# Films that contain gallium: calculated mean nearest-neighbour distance and ionisation energy

The table below collects the mean nearest-neighbour distance and ionisation energy of 13 films that contain gallium, all of which were calculated at the PBEsol level with SIESTA 5.4.2.

| crystal | crystal structure | film | mean nearest-neighbour distance (Å) | ionisation energy (eV) |
|---|---|---|---|---|
| MgScGa(110) | – | 9 Å, Sc at the surface | 2.73 | 3.573 |
| GaInSb2(11-20) | P3m1 | 6.7 Å | 2.71 | 4.827 |
| GaSb(110) | – | 9 Å, Sb at the surface | 2.66 | 4.550 |
| GaInSbAs(11-20) | R3m | 8.8 Å | 2.59 | 4.677 |
| Ga2InSbAs2(11-20) | P3m1 | 6.4 Å | 2.55 | 4.833 |
| Ga2SbAs(11-20) | R3m | 4.2 Å | 2.48 | 4.947 |
| GaAs(110) | zinc blende | 6.0 Å | 2.47 | 4.945 |
| GaAgSe2(110) | I-42d | 4.3 Å | 2.42 | 5.949 |
| GaInP2(11-20) | P3m1 | 8.0 Å | 2.40 | 5.314 |
| Ga2PN(11-20) | P3m1 | 7.0 Å | 2.02 | 5.259 |
| LiGaO2(001) | I4_1/amd | 8.5 Å | 1.99 | 5.643 |
| GaInO3(10-10) | P6_3/mmc | 8.6 Å | 1.98 | 6.140 |
| Ga2O3(100) | C2/m | 17.9 Å | 1.88 | 7.053 |

Taken together, the entries show the mean nearest-neighbour distance falling as the ionisation energy grows in most cases, so that a higher ionisation energy mostly goes with a smaller mean nearest-neighbour distance. One pair that goes against it is GaAgSe2(110) and Ga2PN(11-20). Although GaAgSe2(110) has the higher ionisation energy, 5.949 eV compared with 5.259 eV, its mean nearest-neighbour distance of 2.42 Å is larger than the 2.02 Å of Ga2PN(11-20). At one end of the range of ionisation energies stands Ga2O3(100) with 7.053 eV, at the other MgScGa(110) with 3.573 eV.